Table of Fermi velocity and density of states near the Fermi level: elemental crystals

Below are 10 elemental crystals. Their Fermi velocity and density of states near the Fermi level come from PBE calculations run in GPAW. All structures used here come from an earlier relaxation with PBEsol.

| crystal | structure | mean Fermi velocity (×10⁵ m/s) | DOS within 0.2 eV of the Fermi level (states/eV per atom) |
|---|---|---|---|
| S | Pm-3m | 15.054 | 0.4 |
| Ni | fcc | 2.943 | 1.6 |
| Rh | fcc | 6.196 | 1.3 |
| Pb | bcc | 13.664 | 0.6 |
| Hg | I4/mmm | 11.829 | 0.3 |
| Pd | fcc | 2.926 | 2.1 |
| Ta | fcc | 5.710 | 1.2 |
| Pb | fcc | 14.536 | 0.5 |
| Bi | Pm-3m | 17.009 | 0.6 |
| Mo | bcc | 7.893 | 0.6 |

Crystals with a higher density of states near the Fermi level mostly have a lower Fermi velocity, though not in every case. Bi and Hg go the other way. Although the density of states near the Fermi level of Bi is higher (0.6 states/eV per atom versus 0.3 states/eV per atom), its Fermi velocity of 17.009 ×10⁵ m/s is higher than the 11.829 ×10⁵ m/s found for Hg.